Calculated mean nearest-neighbour distance and minimum direct gap of crystals of three elements

Calculations with PBEsol, carried out in the unnamed code, give the mean nearest-neighbour distance and minimum direct gap of the 16 crystals of three elements listed below. As for the mean atomic mass, it follows from the formula rather than from the calculations.

| crystal | structure | mean nearest-neighbour distance (Å) | minimum direct gap (eV) | mean atomic mass (u) |
|---|---|---|---|---|
| Cd5TeSe4 | I-4m2 | 2.656 | 0.369 | 101 |
| Cd8Se3S5 | P3m1 | 2.547 | 0.588 | 81 |
| Al7As5P2 | R3m | 2.417 | 2.063 | 45 |
| BaW2S6 | C2/m | 2.405 | 0.814 | 77 |
| AlCuSe2 | I-42d | 2.395 | 0.933 | 62 |
| NbAgS3 | R3c | 2.364 | 0.456 | 59 |
| Hf2SnO6 | Immm | 2.179 | 1.986 | 64 |
| HfSnO4 | P-42_1m | 2.070 | 2.566 | 60 |
| AlBiO3 | cubic perovskite | 2.032 | 1.908 | 57 |
| MgBi2O6 | C2/m | 2.032 | 0.317 | 60 |
| AlAgO2 | P6_3/mmc | 1.962 | 2.615 | 42 |
| HfMoO5 | I4mm | 1.854 | 0.959 | 51 |
| Zr3Si3N8 | P-6 | 1.832 | 2.066 | 34 |
| MgSiO3 | Imm2 | 1.813 | 4.567 | 20 |
| TiSi2O6 | C222 | 1.641 | 4.303 | 22 |
| AlB5N6 | P3m1 | 1.575 | 4.469 | 14 |

- The mean nearest-neighbour distance spans from 1.575 Å for AlB5N6 up to 2.656 Å for Cd5TeSe4.
- A tendency can be seen for the mean atomic mass to be higher in crystals whose mean nearest-neighbour distance is larger.
- Al7As5P2 and HfSnO4 run against this tendency: the mean nearest-neighbour distance of Al7As5P2 is larger (2.417 Å against 2.070 Å), yet its mean atomic mass is lower (45 u against 60 u).